Calculations with r2SCAN in the unnamed code were carried out for 8 point defects in crystals that contain mercury. The table gives the resulting outward shift of the neighbours, maximum gap near the Fermi level and maximum shift of a host atom.

```
crystal        crystal structure                                      defect  mean outward shift of neighbours (Å)  max. gap near the Fermi level (eV)  max. shift of a host atom (Å)
Cd5Hg2Te6Se                 Imm2         Cd-on-Hg antisite, cell of 28 atoms                                   0.0                                0.65                           0.01
Zn2CdHg3Se3S3               P31m          S-on-Se antisite, cell of 36 atoms                                  -0.1                                0.54                           0.09
HgZnTe2                   P6_3mc         Hg-on-Zn antisite, cell of 32 atoms                                   0.1                                0.33                           0.17
Zn3Hg3Te2Se3S               P31m         Hg-on-Zn antisite, cell of 36 atoms                                   0.2                                0.31                           0.18
Mg2ZnHgO4                   Amm2         Zn-on-Hg antisite, cell of 32 atoms                                  -0.2                                1.27                           0.25
ZnHgO2                      P3m1   O vacancy (1-fold site), cell of 35 atoms                                   0.3                                0.65                           0.46
ZnCd5Hg2Se8                   Cm  Se vacancy (site 2 of 8), cell of 31 atoms                                  -0.2                                1.34                           1.27
ZnHg2Te3                      Cm  Te vacancy (site 4 of 6), cell of 23 atoms                                  -0.5                                0.77                           3.21
```

The maximum gap near the Fermi level ranges from 0.31 eV for the Hg-on-Zn antisite in Zn3Hg3Te2Se3S to 1.34 eV for the Se vacancy in ZnCd5Hg2Se8. The maximum gap near the Fermi level and the outward shift of the neighbours tend to move in opposite directions: where the maximum gap near the Fermi level is larger, the outward shift of the neighbours is mostly smaller. The tendency does not hold for the O vacancy in ZnHgO2 and the Hg-on-Zn antisite in HgZnTe2. Although the maximum gap near the Fermi level of the O vacancy in ZnHgO2 is larger (0.65 eV, compared with 0.33 eV), its outward shift of the neighbours of 0.3 Å is larger than the 0.1 Å of the Hg-on-Zn antisite in HgZnTe2. The 4 crystals that contain tellurium have a mean maximum gap near the Fermi level of 0.52 eV, the remaining ones a mean of 0.95 eV.